How crystals of the WC type differ in c-axis phonon-limited resistivity at 300 K, lattice parameter c, c-axis Drude plasma energy and basal-plane product of resistivity and mean free path

The table below lists the c-axis phonon-limited resistivity at 300 K, lattice parameter c, c-axis Drude plasma energy and basal-plane product of resistivity and mean free path of 7 crystals of the WC type, all calculated with PBEsol in the unnamed code.

```
crystal  c-axis phonon-limited resistivity at 300 K (μΩ cm)  c (Å)  c-axis Drude plasma energy (eV)  basal-plane product of resistivity and mean free path (×10⁻¹⁶ Ω m²)
WGe                                                       7  3.584                              4.6                                                               28.192
WSi                                                       9  3.506                              4.4                                                               20.722
VS                                                       10  3.046                              5.5                                                               11.118
WP                                                        7  3.190                              6.7                                                               11.889
AgPd                                                      3  4.622                              5.9                                                                7.553
CuPt                                                      7  4.270                              5.2                                                                6.835
WC                                                       11  2.827                              3.2                                                               23.502
```

Where the c-axis phonon-limited resistivity at 300 K is higher, the lattice parameter c is mostly smaller. The tendency has exceptions, among them WSi and WP. Although the c-axis phonon-limited resistivity at 300 K of WSi is higher, at 9 μΩ cm against 7 μΩ cm, its lattice parameter c is larger: 3.506 Å against 3.190 Å.